Computed values for crystals of two elements: cohesive energies

Calculations with AFQMC, performed in the unnamed code with VASP 6.6.1, provide the cohesive energies of 6 crystals of two elements, which are shown in the table. The atomic positions and cell shapes were optimized in advance with another method, r2SCAN. While the other quantities were calculated, the mean atomic mass is obtained simply from the formula.

```
crystal  structure  cohesive energy (eV/atom)  mean atomic mass (u)
Na3P     ReO3 type                       2.02                  25.0
BaAs         P-6m2                       3.62                 106.1
MgC2          C2/m                       5.26                  16.1
SrC2          C2/m                       5.73                  37.2
BaC2          C2/m                       5.77                  53.8
CaC2          C2/m                       5.78                  21.4
```

In this set, CaC2 stands at the top in cohesive energy, with 5.78 eV/atom, and Na3P at the bottom, with 2.02 eV/atom. The mean atomic mass does not follow the cohesive energy in any evident way here. The series MgC2 5.26 eV/atom, CaC2 5.78 eV/atom, SrC2 5.73 eV/atom, BaC2 5.77 eV/atom differs only in one element, taken from successive rows of the same group, and its cohesive energy changes direction along the way.